Point defects in crystals that contain silver compared by defect formation energy, maximum shift of a host atom and outward shift of the neighbours

The table lists the defect formation energy, maximum shift of a host atom and outward shift of the neighbours of 11 point defects in crystals that contain silver, calculated with PET-MAD-S 1.6 in UPET.

| crystal | crystal structure | defect | defect formation energy (eV) | max. shift of a host atom (Å) | mean outward shift of neighbours (Å) |
|---|---|---|---|---|---|
| Ag6AuPd | P4/mmm | Au-on-Pd antisite, cell of 32 atoms | 0.079 | 0.025 | 0.02 |
| Mg14AgSb | P-6m2 | Mg vacancy (next to 10 Mg and 2 Sb), cell of 31 atoms | 0.635 | 0.103 | -0.04 |
| ScAlAg2 | Heusler | Ag vacancy, cell of 31 atoms | 0.714 | 0.297 | -0.13 |
| AlCu3Ag3Sn | Pm | Sn vacancy, cell of 31 atoms | 1.116 | 0.406 | -0.10 |
| Ag6SnSb | Pmm2 | Ag vacancy (site 1 of 4), cell of 31 atoms | 0.336 | 0.077 | -0.03 |
| Ag3Au | P-6m2 | Au vacancy, cell of 35 atoms | 0.726 | 0.067 | -0.05 |
| Al5Cu4Ag | C2/m | Cu vacancy (12-fold site), cell of 29 atoms | 0.815 | 0.223 | -0.04 |
| InAgS2 | Fdd2 | S vacancy, −1% biaxial strain in the (110) plane, cell of 31 atoms | 1.871 | 0.962 | -0.65 |
| ZnAgPt2 | Pmmm | Pt vacancy, +1% biaxial strain in the (100) plane, cell of 31 atoms | 0.926 | 0.229 | -0.04 |
| NaAgSe | P4/nmm | Ag-on-Na antisite, cell of 24 atoms | 1.688 | 0.049 | -0.04 |
| HfGa2Ag | P4/mmm | Hf-on-Ag antisite, cell of 32 atoms | -0.002 | 0.080 | 0.04 |

The extremes of outward shift of the neighbours are the Hf-on-Ag antisite in HfGa2Ag with 0.04 Å and the S vacancy in InAgS2 with -0.65 Å. Crystals with a higher defect formation energy mostly have a smaller outward shift of the neighbours. The tendency does not hold for the Ag-on-Na antisite in NaAgSe and the Ag vacancy in ScAlAg2. Although the Ag-on-Na antisite in NaAgSe has the higher defect formation energy of the two (1.688 eV, 0.714 eV), its outward shift of the neighbours of -0.04 Å is larger than the -0.13 Å of the Ag vacancy in ScAlAg2.

The defects carry no charge, and the atoms added or removed are exchanged with the pure elements.